### Elemental crystals: maximum zone-centre phonon frequency without LO shift, Poisson's ratio and Young's modulus from calculations

Let's start with the table. It holds the maximum zone-centre phonon frequency without LO shift, Poisson's ratio and Young's modulus of 6 elemental crystals, all computed with r2SCAN+rVV10 in VASP.

| crystal | structure | max. phonon at Γ, no LO shift (cm⁻¹) | Poisson's ratio | Young's modulus (GPa) |
|---|---|---|---|---|
| C | diamond | 1326.14 | 0.0690 | 1176 |
| C | R-3m | 1590.13 | 0.2046 | 295 |
| Si | diamond | 519.61 | 0.2164 | 168 |
| Ge | diamond | 301.53 | 0.2072 | 132 |
| As | R-3m | 261.04 | 0.2202 | 73 |
| Sn | diamond | 194.32 | 0.2685 | 63 |

Roughly speaking, the crystals that have the higher Young's modulus are also the ones with the higher maximum zone-centre phonon frequency without LO shift, though there are exceptions. One pair that breaks the pattern is C (diamond) and C (R-3m). The Young's modulus of C (diamond) is 1176 GPa and that of C (R-3m) is 295 GPa, yet the maximum zone-centre phonon frequency without LO shift of C (diamond), 1326.14 cm⁻¹, is lower than the 1590.13 cm⁻¹ of C (R-3m).